I calculated the ionisation energy, minimum direct gap and electron affinity of 7 films that contain copper with PBE+D3(BJ), using GPAW 26.7.0, and collect the results in the table below. All calculations start from structures that I relaxed previously with PBEsol.

```
crystal         crystal structure    film  ionisation energy (eV)  minimum direct gap (eV)  electron affinity (eV)
LuCuS2(11-20)                P3m1   7.6 Å                    4.67                     1.83                   2.946
AlCuTe2(110)                I-42d   8.5 Å                    5.00                     1.20                   4.140
Cu2GeSe3(100)                Imm2   4.0 Å                    4.70                     0.54                   4.164
Cu2BrCl(010)               Pmc2_1  19.8 Å                    5.01                     0.87                   4.137
InCuSe2(110)                I-42d  12.2 Å                    4.94                     0.48                   4.462
GaCuSe2(110)                I-42d   7.9 Å                    5.11                     1.16                   3.946
In2CuAgS4(100)                I-4   5.6 Å                    4.97                     0.92                   4.118
```

At 1.83 eV, the minimum direct gap of LuCuS2(11-20) is the largest in the table. The smallest minimum direct gap, 0.48 eV, belongs to InCuSe2(110). Crystals with a larger electron affinity tend to have a smaller minimum direct gap, although the trend is not strict.

An exception is AlCuTe2(110): its electron affinity of 4.140 eV is larger than that of In2CuAgS4(100) (4.118 eV), but its minimum direct gap is larger, 1.20 eV compared with 0.92 eV. A similar electron affinity does not imply a similar minimum direct gap here. The electron affinity of AlCuTe2(110) is 4.140 eV and that of Cu2GeSe3(100) is 4.164 eV, but their minimum direct gaps are 1.20 eV and 0.54 eV.